The formation energy, volume per atom and density given here for 9 crystals that contain titanium are calculated values, obtained with PET-OMAD-S in UPET 0.3.1.

| crystal | formation energy (eV/atom) | volume per atom (Å³) | density (g/cm³) |
|---|---|---|---|
| ZrTi2N3 (I4/mmm) | -1.9083 | 10.254 | 6.180 |
| Ti2Pd3MoGe3 (Amm2) | -0.5798 | 15.101 | 8.905 |
| TiTaCu6 (Pmm2) | -0.0318 | 12.657 | 10.005 |
| TiTa2Ru3 (P4/mmm) | -0.4592 | 15.002 | 13.152 |
| Ti2TaRu3 (P4/mmm) | -0.6146 | 14.582 | 11.006 |
| Hf2TiN3 (C2/c) | -1.9301 | 10.737 | 11.518 |
| TiNbN2 (R-3m) | -1.5815 | 9.910 | 7.070 |
| ZrTi3Si8 (Pmm2) | -0.6866 | 14.511 | 4.382 |
| TiAl (Pnma) | -0.3661 | 15.870 | 3.916 |

Crystals with a higher formation energy tend to have a larger volume per atom as well. The tendency is not followed by TiTaCu6 and Ti2Pd3MoGe3. Although the formation energy of TiTaCu6 is higher (-0.0318 eV/atom against -0.5798 eV/atom), its volume per atom is smaller than that of Ti2Pd3MoGe3 (12.657 Å³ against 15.101 Å³). A further exception is formed by TiNbN2 and Hf2TiN3: TiNbN2 has the higher formation energy of the two (-1.5815 eV/atom against -1.9301 eV/atom), yet its volume per atom is smaller than that of Hf2TiN3 (9.910 Å³ against 10.737 Å³). A mean volume per atom of 10.300 Å³ is found for the 3 crystals that contain nitrogen. The others average 14.620 Å³. Among the crystals listed, TiAl has the largest volume per atom, at 15.870 Å³, and TiNbN2 the smallest, at 9.910 Å³.